Calculated with PBEsol in VASP: basal-plane lattice thermal conductivity at 300 K and Debye temperature for 6 crystals of space group P-3m1.

```
crystal   basal-plane lattice thermal conductivity at 300 K (W/(m K))  elastic Debye temperature (K)
Pb3SeS2                                                           1.5                          222.6
Mg3Sb2                                                            1.7                          243.3
SrMg2Sb2                                                          6.5                          268.3
Sc2GaN3                                                          12.0                          709.9
Sc2InN3                                                          13.5                          671.8
Li2HfN2                                                          18.6                          629.0
```

- Basal-plane lattice thermal conductivity at 300 K tends to be higher where Debye temperature is higher.
- Compare Sc2GaN3 and Li2HfN2. Sc2GaN3 has a higher Debye temperature (709.9 K vs 629.0 K), but its basal-plane lattice thermal conductivity at 300 K is lower: 12.0 W/(m K) vs 18.6 W/(m K).
- Mean Debye temperature: 670.2 K for the 3 crystals that contain nitrogen, 244.7 K for the others.